# Substitution energy and density of states near the Fermi level of point defects in crystals that contain nitrogen from calculation

The table below lists the substitution energy and density of states near the Fermi level of 12 point defects in crystals that contain nitrogen, all of which were calculated with PBEsol in CP2K 2026.2.

```
crystal	crystal structure	defect	substitution energy (eV)	DOS within 0.4 eV of the Fermi level (states/eV per atom)
TiN	I4/mmm	Se-doped, −0.75% biaxial strain in the (001) plane, cell of 32 atoms	6.338	0.39
ZrHfN2	P4/nmm	Cl-doped, cell of 32 atoms	4.880	0.33
NbN	WC type	Cl-doped, cell of 36 atoms	4.641	0.14
ZrHfCN	R3m	P-doped, cell of 32 atoms	3.289	0.25
HfMoN2	P-6m2	W-doped, cell of 36 atoms	2.495	0.50
Ti2CN	P4/mmm	P-doped, cell of 32 atoms	1.845	0.33
Zr2InN	P6_3/mmc	Zn-doped, cell of 32 atoms	0.575	0.38
ZrTiTe2N	–	Hf-doped, sheet, cell of 35 atoms	0.098	0.44
ZrVN2	P-3m1	Ta-doped, −4.5% biaxial strain in the (0001) plane, cell of 36 atoms	0.022	0.51
YSc2N3	P-3m1	Zr-doped, cell of 24 atoms	-0.513	0.08
Ba3LiN	P6_3/mmc	In-doped, cell of 30 atoms	-0.874	0.73
In2AsN	R3m	O-doped, −2% biaxial strain in the (0001) plane, cell of 28 atoms	-2.148	0.25
```

Sorting the crystals by substitution energy does not bring their density of states near the Fermi level into any recognizable order. Within the table, Se-doped TiN has the highest substitution energy, at 6.338 eV, while O-doped In2AsN has the lowest, at -2.148 eV. All defects considered are neutral, with energies given for atoms exchanged with the pure elements.